### Crystals of four elements: band gap, formation energy and volume per atom

Using r2SCAN in VASP, the band gap, formation energy and volume per atom were calculated for 13 crystals of four elements, and these values make up the table below. The mean atomic mass is included for comparison, and it is obtained from the chemical formula rather than from the calculations.

| crystal | structure | band gap (eV) | formation energy (eV/atom) | mean atomic mass (u) | volume per atom (Å³) |
|---|---|---|---|---|---|
| Fe3CoNi4B4 | Amm2 | 0.0 | -0.22 | 42 | 8.82 |
| Hf3WSi5Ge3 | P2 | 0.0 | -0.32 | 90 | 15.85 |
| Mg2ZnCd2O5 | Cm | 1.3 | -1.95 | 42 | 13.47 |
| La2MgTiO6 | R-3 | 3.7 | -3.63 | 45 | 12.13 |
| MgZnHgS3 | P3m1 | 1.3 | -0.91 | 64 | 22.65 |
| ZrHf4NbN6 | P3m1 | 0.0 | -1.86 | 82 | 11.47 |
| Sn3PbSeS3 | Immm | 0.0 | -0.46 | 92 | 25.74 |
| Ba2Pd4Bi3As | I4mm | 0.0 | -0.62 | 140 | 26.55 |
| HfSiSn2O8 | Immm | 2.9 | -2.54 | 48 | 11.12 |
| CaMg2BiN | P4/mmm | 0.0 | -0.82 | 62 | 19.16 |
| Mg2PbTe2Se | Imm2 | 1.6 | -0.86 | 98 | 35.36 |
| La2Y2Sc2O9 | P3m1 | 3.3 | -3.71 | 46 | 13.67 |
| TaNb2BiO10 | Amm2 | 1.8 | -2.32 | 53 | 17.66 |

- At 35.36 Å³, the volume per atom of Mg2PbTe2Se is the largest in the table, whereas Fe3CoNi4B4 has the smallest volume per atom, with 8.82 Å³.
- Crystals with a larger volume per atom tend to have a higher mean atomic mass as well, although this is a general tendency and not a strict rule.
- An example that breaks the trend is Mg2ZnCd2O5, whose volume per atom of 13.47 Å³ is larger than the 11.12 Å³ of HfSiSn2O8, but whose mean atomic mass of 42 u is lower than the 48 u of HfSiSn2O8.
- Another case that goes against the trend involves La2Y2Sc2O9 and ZrHf4NbN6, where the volume per atom of La2Y2Sc2O9 (13.67 Å³) is larger than that of ZrHf4NbN6 (11.47 Å³), while the mean atomic mass of La2Y2Sc2O9, at 46 u, is lower than that of ZrHf4NbN6, at 82 u.
- A mean volume per atom of 13.61 Å³ is found for the 5 crystals that contain oxygen, against 20.70 Å³ for all the others.